The table holds 6 crystals of space group R3 that contain oxygen with their effective electron mass and band gap, all calculated with PBE using CP2K. I used structures relaxed beforehand with LDA.

| crystal | electron mass (mₑ) | band gap (eV) |
|---|---|---|
| ZrTiMn2O6 | 2.2 | 1.3 |
| AlIn3O6 | 0.2 | 1.9 |
| Zn2GeSnO6 | 0.2 | 2.0 |
| Na2TaNbO6 | 0.6 | 2.8 |
| LaScAlBiO6 | 0.5 | 2.9 |
| LaScAlInO6 | 0.4 | 3.0 |

In these crystals the effective electron mass and the band gap look unrelated.